**Table of density and volume per atom for crystals of space group I4_1/amd**

The table below contains 9 crystals of space group I4_1/amd, together with their density and volume per atom as calculated in VASP with PBE.

```
crystal	density (g/cm³)	volume per atom (Å³)
LiIrP4	5.66	15.8
RuOs2	16.69	16.0
Ge2N	6.15	14.3
ZrO2	4.68	14.6
Zn2H	5.94	12.3
PdIrSi4	7.17	15.9
RuSi4	4.55	15.6
Ir	19.67	16.2
Li2H	0.71	11.7
```

The table shows a tendency for the density to be higher in crystals whose volume per atom is larger. The tendency does not hold for every pair. For RuSi4, the volume per atom is larger than for Zn2H (15.6 Å³ and 12.3 Å³), but the density is lower (4.55 g/cm³ and 5.94 g/cm³). The density of a crystal is obtained as the mean atomic mass divided by the volume per atom. In units of u and Å³ the result must be multiplied by 1.6605 to give g/cm³. The volume per atom is largest for Ir, at 16.2 Å³, and smallest for Li2H, at 11.7 Å³.

It should be noted that PBE tends to overestimate volumes slightly, which makes the densities slightly too low.